Calculated density of states near the Fermi level, maximum atomic spin moment and substitution energy of point defects in crystals that contain iron

For 8 point defects in crystals that contain iron, the density of states near the Fermi level, maximum atomic spin moment and substitution energy given below were obtained from PBEsol calculations performed with GPAW.

| crystal | crystal structure | defect | DOS within 0.4 eV of the Fermi level (states/eV per atom) | max. spin moment of an atom (μB) | substitution energy (eV) |
|---|---|---|---|---|---|
| LiFeAs | P4/nmm | In-doped, cell of 24 atoms | 0.6 | 0.0 | 1.37 |
| Fe3Si | Fm-3m | Ge-doped, cell of 32 atoms | 0.8 | 2.5 | 0.88 |
| Fe9Co7 | Pm-3m | Pt-doped, cell of 32 atoms | 0.7 | 2.7 | 0.24 |
| FeCo2Si | Heusler | Rh-doped, cell of 32 atoms | 1.1 | 2.7 | 0.13 |
| LuFe2 | cubic Laves | Zn-doped, cell of 24 atoms | 0.9 | 1.8 | 0.12 |
| KFe2As2 | I4/mmm | Pt-doped, cell of 25 atoms | 0.7 | 1.6 | −0.61 |
| AlFe2O4 | spinel | Ti-doped, cell of 28 atoms | 0.4 | 3.7 | −0.74 |
| RbFe2As2 | I4/mmm | Sr-doped, cell of 25 atoms | 0.8 | 1.5 | −0.92 |

Of all entries, Rh-doped FeCo2Si shows the highest density of states near the Fermi level, 1.1 states/eV per atom, and Ti-doped AlFe2O4 the lowest, 0.4 states/eV per atom. We find no systematic dependence of the density of states near the Fermi level on the substitution energy among these crystals. All defects are neutral, and their energies refer to the exchange of atoms with the pure elements.